### Crystals of space group Cm: formation energy, density, volume per atom and band gap

Below you'll find formation energy, density, volume per atom and band gap for 9 crystals of space group Cm. These are calculated values. I used the unnamed code with r2SCAN.

```
crystal	formation energy (eV/atom)	density (g/cm³)	volume per atom (Å³)	band gap (eV)
Ta2CN	-0.8421	14.51	11.097	0.00
Ti4Mo4C5	-0.5608	6.75	12.017	0.00
TaVCN	-0.7501	10.66	10.047	0.00
In3Sn	0.0298	6.52	29.487	0.00
ZnCd2Hg3Te3S3	-0.4015	6.47	29.305	0.00
Si3Ge11	0.0071	4.73	22.159	0.67
Ga6As5P	-0.4641	5.11	22.308	1.16
ScAlN2	-1.7052	4.19	9.902	1.21
Zn3Cd2Se2S3	-0.8678	4.87	23.000	1.76
```

The highest formation energy in the table belongs to In3Sn (0.0298 eV/atom). The lowest belongs to ScAlN2 (-1.7052 eV/atom). If you sort by volume per atom, the formation energy mostly rises along with it. A larger volume per atom tends to mean a higher formation energy. Ti4Mo4C5 and Zn3Cd2Se2S3 are a counterexample. With 23.000 Å³ against 12.017 Å³, Zn3Cd2Se2S3 has the larger volume per atom. But its formation energy is lower: -0.8678 eV/atom, against -0.5608 eV/atom for Ti4Mo4C5. Group the crystals by whether they contain nitrogen. The 3 that do have a mean formation energy of -1.0991 eV/atom. The others come to -0.3762 eV/atom. TaVCN and ScAlN2 are close in volume per atom (10.047 Å³, 9.902 Å³) but not in formation energy (-0.7501 eV/atom, -1.7052 eV/atom).